# Refractive index, elastic constant C44 and effective hole mass of crystals of space group R3c

The 7 crystals of space group R3c in the following table were each treated with PBEsol in the unnamed code, and the table shows the calculated refractive index, elastic constant C44 and effective hole mass.

| crystal | long-wavelength refractive index | C44 (GPa) | hole mass (mₑ) |
|---|---|---|---|
| MgSiO3 | 1.8 | 140 | 1.8 |
| ZnSiO3 | 2.0 | 127 | 2.0 |
| ScAlO3 | 2.1 | 104 | 1.1 |
| YInO3 | 2.1 | 58 | 2.0 |
| LiNbO3 | 2.3 | 59 | 1.9 |
| AlInS3 | 2.9 | 34 | 0.7 |
| AlGaS3 | 3.0 | 37 | 0.6 |

There is a general tendency for the elastic constant C44 to fall as the refractive index rises: a higher refractive index mostly goes with a lower elastic constant C44. Compare LiNbO3 with YInO3: LiNbO3 has the higher refractive index (2.3 against 2.1) but the higher elastic constant C44 (59 GPa against 58 GPa). Of the crystals in the table, 3 contain aluminium. Their mean elastic constant C44 is 58 GPa, whereas that of the rest is 96 GPa.